The following table collects the electron affinity and surface energy for 11 films that contain oxygen. Every entry comes from a calculation with PBEsol in Quantum ESPRESSO.

```
crystal         crystal structure    film  electron affinity (eV)  surface energy (J/m²)
Ta2ZnO6(001)             P4_2/mnm  13.7 Å                     4.8                    2.1
LiBeBO3(010)                  P-1  11.9 Å                     1.5                    1.3
HfTiO4(010)              P2_12_12  10.1 Å                     3.9                    1.3
La2O3(10-11)                P-3m1  11.8 Å                     1.2                    1.3
CdAs2O6(11-20)              P-31m   7.3 Å                     6.1                    1.1
CaLi2SiO4(100)              I-42m  10.1 Å                     3.0                    1.0
Li5AlO4(010)                 Pmmn   9.6 Å                     1.6                    1.0
Hf3SnO8(001)                 Immm   6.8 Å                     4.4                    1.0
Ba2CaMoO6(110)              Fm-3m   5.9 Å                     2.2                    0.9
Bi2SO2(101)                I4/mmm  10.9 Å                     3.2                    0.5
NaBrO3(001)                 P2_13   6.7 Å                     2.4                    0.2
```

Comparing surface energy with electron affinity, we find no clear relation between the two in this table. Of all the crystals listed, CdAs2O6(11-20) has the largest electron affinity, 6.1 eV, while La2O3(10-11) has the smallest, 1.2 eV. If we pick out the 3 crystals that contain lithium, their mean electron affinity is 2.0 eV, compared with 3.5 eV for the remaining ones.